Calculated work function and mean nearest-neighbour distance of films with (001) faces

Below, 16 films with (001) faces are listed together with their work function and mean nearest-neighbour distance, which were obtained from PBE calculations in VASP 6.6.1.

```
crystal          crystal structure                    film  work function (eV)  mean nearest-neighbour distance (Å)
Pd(001)                        fcc                  17.7 Å                5.09                                2.776
Co2IrRuSi4(001)                  –  9 Å, Ru at the surface                4.48                                2.339
Al3Ag2(001)                   C2/m                  15.0 Å                4.26                                2.693
LiFeO2(001)               I4_1/amd                   4.2 Å                4.85                                2.021
CoSb2(001)                  P2_1/c                  11.7 Å                4.48                                2.496
NiSi(001)                     Pnma                  11.2 Å                4.46                                2.285
RhRuO4(001)                 P2_1/c                  10.3 Å                5.42                                1.924
ZrNi(001)                     Cmcm                   4.1 Å                3.91                                2.497
HfVAs(001)                       –  7 Å, As at the surface                2.86                                2.642
Ni3Cu2Sn2(001)                C2/m                   4.8 Å                4.30                                2.424
CoPtSi2(001)                  P2_1                  14.4 Å                4.98                                2.361
RuSi(001)                    P2_13                   7.1 Å                4.69                                2.430
Pd3Pt2(001)                   Immm                  13.9 Å                4.90                                2.745
Fe(001)                        fcc                   5.2 Å                4.74                                2.460
CoSi(001)                    P2_13                  11.1 Å                4.51                                2.313
MnFe2Co2(001)                 C2/m                   9.1 Å                4.26                                2.403
```

The smallest mean nearest-neighbour distance was calculated for RhRuO4(001) and the largest for Pd(001), with values of 1.924 Å and 2.776 Å respectively. No clear relation between the work function and the mean nearest-neighbour distance is seen in this table. A clear difference in mean nearest-neighbour distance is found between LiFeO2(001) (2.021 Å) and Pd3Pt2(001) (2.745 Å), despite a nearly identical work function of 4.85 eV and 4.90 eV.